**Crystals of space group C2/m, calculated mean nearest-neighbour distance, band gap and density**

Below are 14 crystals of space group C2/m with their mean nearest-neighbour distance, band gap and density. Each value was computed in SIESTA at the PBEsol+D3(BJ) level.

```
crystal     mean nearest-neighbour distance (Å)  band gap (eV)  density (g/cm³)
Lu2Si2O7                                   1.74            4.7            6.349
Al2O3                                      1.79            4.6            3.647
ZnCdCl4                                    2.50            3.8            4.053
In2Si2O7                                   1.73            2.7            5.018
MgCdH4O4                                   1.23            2.4            4.053
Ga2O3                                      1.87            2.1            5.924
In2Ge2O7                                   1.84            1.8            5.636
O                                          1.23            1.2            2.363
CsCu3S2                                    2.44            0.8            6.025
CsAg3S2                                    2.64            0.5            6.548
Bi4AsSe4Br                                 2.89            0.0            7.853
BiSbTe2Se                                  3.00            0.0            7.372
Bi4AsTe4Br                                 3.04            0.0            8.040
Bi4AsIO4                                   2.48            0.0            9.527
```

Of all entries, Bi4AsIO4 shows the highest density, 9.527 g/cm³. At the other end is O, with 2.363 g/cm³. A higher density usually goes with a larger mean nearest-neighbour distance in this table.

Not all pairs follow the trend. Lu2Si2O7 has a higher density than ZnCdCl4 (6.349 g/cm³ vs. 4.053 g/cm³). Its mean nearest-neighbour distance is smaller, though: 1.74 Å vs. 2.50 Å. The 3 crystals that contain arsenic have a mean density of 8.473 g/cm³. The rest average 5.181 g/cm³.